Crystals that contain scandium: calculated elastic constant C33, volume per atom and longitudinal speed of sound

We calculated the elastic constant C33, volume per atom and longitudinal speed of sound of 6 crystals that contain scandium with PBEsol as implemented in VASP 6.6.1, and the table that follows reports the values obtained. Whether every one of these crystals can be made is not something these calculations reveal, and some of them exist only on paper.

```
crystal    structure  C33 (GPa)  volume per atom (Å³)  longitudinal speed of sound (km/s)
MgScInC2       P-4m2      217.6                15.880                                5.65
YScIn2N4       I-4m2      314.5                12.733                                6.79
ScAlIn2O6         R3      249.9                11.334                                7.03
Sc2AlN3        I-4m2      205.5                12.926                                8.28
ScAl2GaN4       P4mm      391.0                 9.417                                9.62
ScAl3O6           R3      355.3                 9.243                                9.75
```

On the whole, the longitudinal speed of sound is lower where the volume per atom is larger, even if not every pair of crystals follows this pattern. Not all crystals follow the trend, as Sc2AlN3 and YScIn2N4 show. The volume per atom is larger for Sc2AlN3 (12.926 Å³ versus 12.733 Å³), but the longitudinal speed of sound of Sc2AlN3, 8.28 km/s, is higher than that of YScIn2N4, 6.79 km/s. The 3 crystals that contain indium have a mean volume per atom of 13.316 Å³, while the remaining crystals average 10.529 Å³.